**Values of Poisson's ratio and lattice parameter c in crystals of space group Cc that contain selenium**

Below are calculated Poisson's ratio and lattice parameter c for 6 crystals of space group Cc that contain selenium. The values come from MACE-MPA-0 calculations run in MACE.

| crystal | Poisson's ratio | c (Å) |
|---|---|---|
| AlGaSe3 | 0.2351 | 6.74 |
| GeSe4C | 0.2770 | 5.89 |
| GaSbSe3 | 0.2905 | 7.36 |
| Li2HgSiTeSe3 | 0.3129 | 8.67 |
| GaCuHg2Se3S | 0.3364 | 8.35 |
| Ca2MgSe3 | 0.4066 | 7.74 |

Where the lattice parameter c is larger, the Poisson's ratio is usually higher too. The trend does not hold for Li2HgSiTeSe3 compared with Ca2MgSe3. With a lattice parameter c of 8.67 Å against 7.74 Å, Li2HgSiTeSe3 still has the lower Poisson's ratio, 0.3129 against 0.4066. Ca2MgSe3 marks the upper end of the Poisson's ratio range with 0.4066, and AlGaSe3 the lower end with 0.2351.